Below are 9 crystals that contain lead. Their net spin moment per atom, density of states near the Fermi level and degree of spin polarisation near the Fermi level come from PBE calculations carried out in FLEUR. A relaxation with PBEsol preceded these calculations and fixed the structures. The formula alone fixes the mean atomic mass, so this column is not a calculated result.

```
crystal                    net moment per atom (μB)  DOS within 0.2 eV of the Fermi level (states/eV per atom)  degree of spin polarisation (%)  mean atomic mass (u)
RuSnPb2O6 (C2/m)                                0.2                                                        0.4                               97                 73.02
ZrRuPb2O6 (I4/m)                                0.2                                                        0.3                               94                 70.27
RuSnPb2O6 (I4/m)                                0.2                                                        0.4                               94                 73.02
SmFe2Pb2 (I4/mmm)                               2.1                                                        2.5                               77                135.29
Mn2GaCo4Pb (R-3m)                               1.1                                                        0.5                               68                 77.82
MnAl2RePb2 (P-4m2)                              0.5                                                        0.4                               33                118.25
Fe2Co4GePb (P4/mmm)                             1.2                                                        0.7                               32                 78.41
SrRu2PbO6 (Fm-3m)                               0.3                                                        0.5                               10                 59.30
RuPbO3 (cubic perovskite)                       0.3                                                        0.5                                8                 71.25
```

Averaged over the 5 crystals that contain oxygen, the net spin moment per atom is 0.2 μB. For the remaining crystals the mean is 1.2 μB. The net spin moment per atom and the density of states near the Fermi level tend to rise together: a larger net spin moment per atom usually means a higher density of states near the Fermi level. The tendency does not hold for MnAl2RePb2 and SrRu2PbO6. Although MnAl2RePb2 has the larger net spin moment per atom, 0.5 μB compared with 0.3 μB, its density of states near the Fermi level of 0.4 states/eV per atom is lower than the 0.5 states/eV per atom of SrRu2PbO6.